Crystals of three elements: density and volume per atom from calculation

Listed here are 14 crystals of three elements together with their density and volume per atom, which were obtained from LDA calculations in Quantum ESPRESSO 7.5. Mean atomic masses were obtained from the formulas and are not outputs of the calculations.

```
crystal         structure  mean atomic mass (u)  density (g/cm³)  volume per atom (Å³)
Al2PN               P-6m2                    25             2.60                 15.79
Al2PN              Pmn2_1                    25             2.90                 14.18
AlBP2               P-6m2                    25             2.12                 19.50
KYAl8                C2/m                    34             2.82                 20.23
CoNiSi4              R-3m                    38             5.15                 12.37
LaAlO3   cubic perovskite                    43             6.76                 10.50
AlTlF4             P4/mmm                    51             6.39                 13.32
CaBrCl               Cmmm                    52             3.01                 28.55
LiZnSb             P6_3mc                    65             5.67                 18.96
VWN2                 Pmm2                    66            12.01                  9.08
Ta2VN3              P-6m2                    76            12.91                  9.75
KYTe2                R-3m                    96             4.86                 32.71
TaWN                  R3m                   126            17.10                 12.26
AgAu2N             P4/mmm                   129            11.66                 18.36
```

At the upper end of the range of volume per atom lies KYTe2 with 32.71 Å³, and at the lower end VWN2 with 9.08 Å³. There is a general tendency for the density to be lower where the volume per atom is larger. This does not hold for KYTe2 compared with Al2PN (P-6m2). With a larger volume per atom, 32.71 Å³ versus 15.79 Å³, KYTe2 nonetheless has a higher density, 4.86 g/cm³ versus 2.60 g/cm³. The mean atomic mass explains why KYTe2 is denser than Al2PN (P-6m2) even though it takes up more volume per atom. At 96 u against 25 u, the heavier atoms of KYTe2 raise its density above that of Al2PN (P-6m2). A mean volume per atom of 13.24 Å³ is found for the 6 entries that contain nitrogen, while the remaining entries give 19.52 Å³. The crystals CoNiSi4 and TaWN have almost the same volume per atom, 12.37 Å³ and 12.26 Å³, but clearly different values of density, 5.15 g/cm³ and 17.10 g/cm³.